**Crystals with the zinc-blende structure: elastic constant C12 and lattice parameter a**

Below are the elastic constant C12 and lattice parameter a of 7 crystals with the zinc-blende structure. We calculated them with SevenNet-0, using SevenNet.

| crystal | C12 (GPa) | a (Å) |
|---|---|---|
| BP | 153.0 | 4.53 |
| AlP | 72.0 | 5.50 |
| CuSe | 65.5 | 5.50 |
| GaP | 56.6 | 5.51 |
| LiCl | 19.1 | 5.53 |
| InP | 40.2 | 5.96 |
| HgS | 42.1 | 6.01 |

Compare the lattice parameter a with the elastic constant C12. In most cases the crystal whose lattice parameter a is larger has the lower elastic constant C12. HgS is an exception. Its lattice parameter a is larger than that of LiCl (6.01 Å against 5.53 Å). Yet its elastic constant C12 is higher: 42.1 GPa against 19.1 GPa. BP has the highest elastic constant C12 in the table, at 153.0 GPa. LiCl has the lowest elastic constant C12, at 19.1 GPa. The mean elastic constant C12 is 80.5 GPa for the 4 crystals that contain phosphorus, and 42.2 GPa for the rest.